Crystals of space group Fmmm: mean nearest-neighbour distance and formation energy

I calculated the mean nearest-neighbour distance and formation energy of 8 crystals of space group Fmmm with PET-MAD-S 1.6. The program used was UPET 0.3.1. The results are collected in the table. The mean atomic mass column was not calculated. It comes from the formula of each crystal.

\begin{tabular}{lrrr}
\hline
crystal & mean atomic mass (u) & mean nearest-neighbour distance (Å) & formation energy (eV/atom) \\
\hline
CaSbI & 96 & 3.05 & -1.019 \\
W2Mo3 & 131 & 2.74 & 0.000 \\
WMo2 & 125 & 2.74 & -0.001 \\
TiW2 & 139 & 2.73 & -0.071 \\
Ti2W3 & 129 & 2.73 & -0.064 \\
Mg2SeS & 40 & 2.63 & -1.579 \\
Ta2F & 127 & 2.07 & -1.047 \\
In2H2ClF3 & 41 & 2.03 & -1.478 \\
\hline
\end{tabular}

CaSbI has a mean nearest-neighbour distance of 3.05 Å. This is the largest mean nearest-neighbour distance in the table. In2H2ClF3 has the smallest mean nearest-neighbour distance, at 2.03 Å. In most cases, a higher formation energy goes with a larger mean nearest-neighbour distance. Comparing Ti2W3 and CaSbI shows an exception. The formation energy is higher for Ti2W3 (-0.064 eV/atom) than for CaSbI (-1.019 eV/atom). The mean nearest-neighbour distance, however, is smaller for Ti2W3 (2.73 Å) than for CaSbI (3.05 Å).